### Mean nearest-neighbour distance, band gap and bulk modulus across crystals of three elements

The mean nearest-neighbour distance, band gap and bulk modulus below were calculated for 7 crystals of three elements with vdW-DF-cx, using SIESTA 5.4.2. Mean atomic mass is fixed by the formula and is not a result of the calculations.

| crystal | structure | mean atomic mass (u) | mean nearest-neighbour distance (Å) | band gap (eV) | bulk modulus (GPa) |
|---|---|---|---|---|---|
| Mg2AgAu | P4/mmm | 88 | 2.846 | 0.00 | 84 |
| Ta2VC3 | P-6 | 75 | 2.106 | 0.00 | 263 |
| HfWN2 | P-6m2 | 98 | 2.188 | 0.00 | 313 |
| AlGa2Sb3 | I-4m2 | 89 | 2.681 | 0.27 | 51 |
| SnSeS | P3m1 | 77 | 2.675 | 0.63 | 35 |
| In2CdSe4 | I-4 | 94 | 2.634 | 0.83 | 36 |
| LaYCl6 | P-6 | 55 | 2.853 | 3.90 | 42 |

In most cases, a crystal with a larger band gap has a lower bulk modulus. LaYCl6 goes against this: its band gap is larger than that of SnSeS (3.90 eV against 0.63 eV), yet its bulk modulus is higher (42 GPa against 35 GPa).